### Computed surface energy and mean nearest-neighbour distance of films with (11-20) faces

The following data cover 12 films with (11-20) faces. For each, the table gives the surface energy and mean nearest-neighbour distance, calculated with MACE-MPA-0+D3(BJ) in MACE 0.3.16.

| crystal | crystal structure | film | surface energy (J/m²) | mean nearest-neighbour distance (Å) |
|---|---|---|---|---|
| LiTaO3(11-20) | R3c | 5.2 Å | 1.3 | 1.882 |
| LiNbO3(11-20) | R-3 | 5.2 Å | 0.8 | 1.911 |
| YScAlN3(11-20) | P3m1 | 4.7 Å | 2.6 | 2.047 |
| MgPbO3(11-20) | R3c | 10.8 Å | 1.4 | 2.066 |
| HfC(11-20) | P6_3mc | 5.7 Å | 2.4 | 2.133 |
| LaLuO3(11-20) | P3m1 | 3.8 Å | 1.3 | 2.150 |
| Gd2SeO2(11-20) | P-3m1 | 5.8 Å | 1.5 | 2.374 |
| Ga2In3As3P2(11-20) | R3m | 4.2 Å | 0.6 | 2.445 |
| AlGaInAs3(11-20) | P3m1 | 6.2 Å | 0.8 | 2.469 |
| ZnTe(11-20) | wurtzite | 8.7 Å | 0.4 | 2.616 |
| InAs(11-20) | wurtzite | 8.7 Å | 0.6 | 2.635 |
| In2SbAs(11-20) | R3m | 4.5 Å | 0.5 | 2.667 |

Of the crystals listed, In2SbAs(11-20) has the largest mean nearest-neighbour distance, at 2.667 Å, and LiTaO3(11-20) has the smallest mean nearest-neighbour distance, at 1.882 Å. The mean nearest-neighbour distance and the surface energy tend to run in opposite directions here. Where the mean nearest-neighbour distance is larger, the surface energy is mostly lower.

Gd2SeO2(11-20) and LiNbO3(11-20) show an exception. The mean nearest-neighbour distance is larger for Gd2SeO2(11-20) (2.374 Å, against 1.911 Å for LiNbO3(11-20)), yet the surface energy of Gd2SeO2(11-20) is higher: 1.5 J/m² against 0.8 J/m². HfC(11-20) and LaLuO3(11-20) have nearly the same mean nearest-neighbour distance (2.133 Å and 2.150 Å), but clearly different surface energies: 2.4 J/m² and 1.3 J/m².